The entries in the table are the maximum gap near the Fermi level, distance to the site's neighbours and change in volume per atom of 14 point defects in crystals that contain molybdenum, computed with r2SCAN+rVV10 in the unnamed code.

```json
[
  {"crystal": "CaMo2PbO8", "crystal structure": "I-4", "defect": "Nb-doped, cell of 24 atoms", "max. gap near the Fermi level (eV)": 2.168, "mean distance to neighbours (Å)": 1.866, "change in volume (%)": -3.51},
  {"crystal": "MoO3", "crystal structure": "Pnma", "defect": "25% V", "max. gap near the Fermi level (eV)": 1.222, "mean distance to neighbours (Å)": 1.786, "change in volume (%)": -1.50},
  {"crystal": "MoSeS", "crystal structure": "P-6m2", "defect": "Cl-doped, cell of 24 atoms", "max. gap near the Fermi level (eV)": 0.767, "mean distance to neighbours (Å)": 2.488, "change in volume (%)": -1.31},
  {"crystal": "MoTe2", "crystal structure": "P6_3/mmc", "defect": "6.25% Se", "max. gap near the Fermi level (eV)": 0.860, "mean distance to neighbours (Å)": 2.548, "change in volume (%)": -1.10},
  {"crystal": "WMoSe4", "crystal structure": "P-6m2", "defect": "As-doped, cell of 24 atoms", "max. gap near the Fermi level (eV)": 0.828, "mean distance to neighbours (Å)": 2.536, "change in volume (%)": -0.83},
  {"crystal": "MoTeS", "crystal structure": "R3m", "defect": "14.3% As", "max. gap near the Fermi level (eV)": 0.371, "mean distance to neighbours (Å)": 2.539, "change in volume (%)": -0.66},
  {"crystal": "WMo2Te4Se2", "crystal structure": "P3m1", "defect": "S-doped, cell of 63 atoms", "max. gap near the Fermi level (eV)": 0.689, "mean distance to neighbours (Å)": 2.398, "change in volume (%)": -0.55},
  {"crystal": "WMoTe2Se2", "crystal structure": "P3m1", "defect": "S-doped, cell of 36 atoms", "max. gap near the Fermi level (eV)": 0.536, "mean distance to neighbours (Å)": 2.421, "change in volume (%)": -0.48},
  {"crystal": "WMo3Te7S", "crystal structure": "Cm", "defect": "Sb-doped, cell of 48 atoms", "max. gap near the Fermi level (eV)": 0.698, "mean distance to neighbours (Å)": 2.757, "change in volume (%)": -0.44},
  {"crystal": "MoS2", "crystal structure": "P6_3/mmc", "defect": "Zn-doped, cell of 54 atoms", "max. gap near the Fermi level (eV)": 0.261, "mean distance to neighbours (Å)": 2.491, "change in volume (%)": 0.54},
  {"crystal": "WMo3S8", "crystal structure": "P-6m2", "defect": "Se-doped, cell of 36 atoms", "max. gap near the Fermi level (eV)": 0.902, "mean distance to neighbours (Å)": 2.527, "change in volume (%)": 0.63},
  {"crystal": "WMoTeSe3", "crystal structure": "Cm", "defect": "Sb-doped, cell of 24 atoms", "max. gap near the Fermi level (eV)": 0.923, "mean distance to neighbours (Å)": 2.750, "change in volume (%)": 0.84},
  {"crystal": "Sr3MoO6", "crystal structure": "P2_1/c", "defect": "Se-doped, cell of 40 atoms", "max. gap near the Fermi level (eV)": 2.040, "mean distance to neighbours (Å)": 2.625, "change in volume (%)": 2.57},
  {"crystal": "Mo3TeSeS4", "crystal structure": "Cm", "defect": "I-doped, cell of 45 atoms", "max. gap near the Fermi level (eV)": 0.898, "mean distance to neighbours (Å)": 2.729, "change in volume (%)": 2.59}
]
```

If the crystals are compared in pairs, the one with the larger distance to the site's neighbours mostly has the larger change in volume per atom too. MoTe2 with 6.25% Se and S-doped WMoTe2Se2 go against this trend. MoTe2 with 6.25% Se has the larger distance to the site's neighbours of the two (2.548 Å against 2.421 Å), yet its change in volume per atom, -1.10 %, is smaller than that of S-doped WMoTe2Se2, -0.48 %. The largest change in volume per atom in the table belongs to I-doped Mo3TeSeS4 (2.59 %), the smallest to Nb-doped CaMo2PbO8 (-3.51 %).